**Computed values of mean nearest-neighbour distance, shear modulus and transverse speed of sound for crystals that contain cadmium**

For 16 crystals that contain cadmium, the mean nearest-neighbour distance, shear modulus and transverse speed of sound were calculated with r2SCAN+rVV10, using VASP 6.6.1. The results are given in the table below.

| crystal | mean nearest-neighbour distance (Å) | shear modulus (GPa) | transverse speed of sound (km/s) |
|---|---|---|---|
| KCdCl3 (cubic perovskite) | 2.795 | 15.5 | 2.2 |
| KCdF3 (cubic perovskite) | 2.371 | 24.5 | 2.4 |
| CdSe (rock salt) | 2.833 | 34.2 | 2.2 |
| CdPt3 (Cu3Au type) | 2.828 | 60.8 | 1.8 |
| CdHgSeS (Pmm2) | 2.576 | 13.7 | 1.5 |
| MgCdSeS (Pmm2) | 2.503 | 16.8 | 2.0 |
| CdS (zinc blende) | 2.537 | 15.9 | 1.8 |
| MgCdHgS3 (P3m1) | 2.493 | 16.4 | 1.8 |
| CsCdCl3 (cubic perovskite) | 2.828 | 18.4 | 2.1 |
| RbCdCl3 (cubic perovskite) | 2.806 | 16.8 | 2.1 |
| CdF2 (fluorite) | 2.331 | 35.9 | 2.4 |
| Cd3Te2Se (P-3m1) | 2.945 | 27.6 | 2.0 |
| CdSe (wurtzite) | 2.648 | 13.9 | 1.6 |
| MgCdHgSe3 (P3m1) | 2.610 | 14.5 | 1.6 |
| Cd2SeS (P-4m2) | 2.573 | 15.2 | 1.7 |
| CdTe (wurtzite) | 2.825 | 13.2 | 1.5 |

Crystals with a higher transverse speed of sound tend to have a higher shear modulus as well. One exception concerns KCdCl3 and CdPt3. The transverse speed of sound is higher for KCdCl3 (2.2 km/s) than for CdPt3 (1.8 km/s), while the shear modulus of KCdCl3, at 15.5 GPa, is lower than that of CdPt3, at 60.8 GPa.

The series KCdCl3 15.5 GPa, RbCdCl3 16.8 GPa, CsCdCl3 18.4 GPa exchanges one element for the next heavier member of its group. At each step, the shear modulus becomes larger. The shear modulus ranges from 13.2 GPa for CdTe to 60.8 GPa for CdPt3.